**Calculated electron affinity, band gap and ionisation energy of films with (11-20) faces**

Listed below are the calculated electron affinity, band gap and ionisation energy of 14 films with (11-20) faces. All values come from vdW-DF calculations carried out in SIESTA. The structures entering these calculations were taken from an earlier relaxation with PBEsol.

```
crystal          crystal structure                    film  electron affinity (eV)  band gap (eV)  ionisation energy (eV)
AlGaO3(11-20)                  R3c                   9.8 Å                   4.856            2.3                     7.2
ZnGeO3(11-20)                  R-3                   5.0 Å                   4.818            2.2                     7.0
AlInO3(11-20)                  R3c                   5.2 Å                   4.796            1.7                     6.5
AlGaPN(11-20)                    –   8 Å, N at the surface                   4.745            0.2                     5.0
InGaZnO4(11-20)                R3m                   8.3 Å                   4.652            1.6                     6.2
B2PN(11-20)                    R3m                   8.7 Å                   4.550            0.4                     5.0
GaAlP2(11-20)                    –   8 Å, P at the surface                   4.183            1.4                     5.6
AlGaSbP(11-20)                   –  8 Å, Sb at the surface                   3.876            0.3                     4.1
MgZn3O4(11-20)                P3m1                   6.5 Å                   3.641            2.1                     5.8
NaInSe2(11-20)                R-3m                   7.9 Å                   3.533            1.9                     5.5
GaAlN2(11-20)                 P3m1                   7.9 Å                   3.454            2.3                     5.7
MgAlGaO4(11-20)                R3m                   7.9 Å                   3.265            2.6                     5.8
Na3LiS4(11-20)               P-6m2                   6.5 Å                   2.744            1.3                     4.1
K4PdPt(11-20)                 R-3m                  10.7 Å                   1.492            0.9                     2.4
```

Of all crystals listed, MgAlGaO4(11-20) has the largest band gap (2.6 eV), while AlGaPN(11-20) has the smallest (0.2 eV). As a general tendency, the band gap is larger where the ionisation energy is higher. The tendency does not hold for every pair. For AlInO3(11-20), the ionisation energy is higher than for GaAlN2(11-20) (6.5 eV and 5.7 eV), but the band gap is smaller (1.7 eV and 2.3 eV).